## Computed density, mean nearest-neighbour distance and elastic constant C11 for crystals of three elements

Here we look at 6 crystals of three elements. For each one, the density, mean nearest-neighbour distance and elastic constant C11 were computed with WC, using SIESTA, and the results are collected in the table.

| crystal | density (g/cm³) | mean nearest-neighbour distance (Å) | C11 (GPa) |
|---|---|---|---|
| BaSnO3 (cubic perovskite) | 7.035 | 2.25 | 282.5 |
| KYS2 (R-3m) | 3.170 | 2.85 | 97.8 |
| CaCdO2 (P4/mmm) | 5.345 | 2.26 | 267.8 |
| YScN2 (P4/mmm) | 5.200 | 2.34 | 359.4 |
| LiYS2 (R-3m) | 3.357 | 2.70 | 123.6 |
| ScInN2 (R-3m) | 6.497 | 2.27 | 375.8 |

For density, the table runs from 3.170 g/cm³ for KYS2 up to 7.035 g/cm³ for BaSnO3. In this table, mean nearest-neighbour distance and density tend to pull against each other, with a larger mean nearest-neighbour distance in most cases pairing with a lower density. Not every pair follows this rule. ScInN2 has a larger mean nearest-neighbour distance than CaCdO2 (2.27 Å against 2.26 Å), yet its density is higher: 6.497 g/cm³ against 5.345 g/cm³. A close match in mean nearest-neighbour distance does not mean a close match in density. With 2.25 Å and 2.26 Å, BaSnO3 and CaCdO2 are nearly equal in mean nearest-neighbour distance, yet their density is 7.035 g/cm³ and 5.345 g/cm³.